Table of volume per atom and maximum atomic spin moment: crystals that contain manganese

The volume per atom and maximum atomic spin moment of 12 crystals that contain manganese were computed with VASP, using PBE, and are shown in the following table.

```
crystal      structure  volume per atom (Å³)  max. spin moment of an atom (μB)
Mn2BiBr          P-6m2                  25.0                               4.0
MnZnP4          P2_1/c                  20.5                               3.9
BaMnPd3B          Pnma                  18.1                               3.8
MnInFe2Cu2      Cmc2_1                  14.0                               3.5
Mn2CoNiSb2         R3m                  16.7                               3.5
Lu2MnIn8        P4/mmm                  23.9                               3.2
Mn2BeCo5C2      P4/mbm                   9.5                               3.2
V4Mn2Si5          Ibam                  13.1                               2.8
Sc4MnRu6Ge6      Im-3m                  16.0                               2.6
CaMnO3          I4/mcm                  10.5                               2.5
TiMn6Ge6        P6/mmm                  14.0                               2.1
Nb7Mn6C8          P6/m                  11.5                               1.2
```

No crystal in the table exceeds the maximum atomic spin moment of Mn2BiBr, which is 4.0 μB, and none falls below that of Nb7Mn6C8, which is 1.2 μB. There is a tendency for the volume per atom to be larger when the maximum atomic spin moment is larger. Compare Mn2BeCo5C2 with TiMn6Ge6. The maximum atomic spin moment of Mn2BeCo5C2 is larger (3.2 μB against 2.1 μB), while its volume per atom is smaller (9.5 Å³ against 14.0 Å³), contrary to the tendency.